The following table holds calculated defect formation energy and density of states near the Fermi level for 10 point defects in crystals that contain tin. Quantum ESPRESSO 7.5 was used with PBEsol for all of them.

```
crystal     crystal structure                                             defect  defect formation energy (eV)  DOS within 0.4 eV of the Fermi level (states/eV per atom)
FeRu2Sn               Heusler                       Ru vacancy, cell of 31 atoms                           0.5                                                       0.75
Si3GeSn2                 P3m1                Sn-on-Ge antisite, cell of 24 atoms                           0.1                                                       0.05
In3Au2Sn                  R3m  Sn-on-In antisite (site 2 of 3), cell of 24 atoms                           0.2                                                       0.36
Si7Sn                    P3m1         Si vacancy (site 6 of 7), cell of 31 atoms                           0.9                                                       0.17
SiGe3Sn4                 P3m1                       Si vacancy, cell of 31 atoms                           0.0                                                       0.26
SnAs                rock salt                       Sn vacancy, cell of 31 atoms                           1.3                                                       0.41
Nb6InSn                  Pm-3                In-on-Sn antisite, cell of 32 atoms                           0.8                                                       1.23
MgSnSb2                   R3m                       Mg vacancy, cell of 27 atoms                           1.7                                                       0.35
Sn4Te3SeS4                R3m                Sn-on-Te antisite, cell of 24 atoms                           0.3                                                       0.36
Si2Ge5Sn                 P3m1                       Sn vacancy, cell of 31 atoms                           1.5                                                       0.24
```

The defect formation energy ranges from 0.0 eV for the Si vacancy in SiGe3Sn4 to 1.7 eV for the Mg vacancy in MgSnSb2. There is no clear link between the density of states near the Fermi level and the defect formation energy in this set.

All defects here carry no charge. The atoms that are added or removed are exchanged with the pure elements.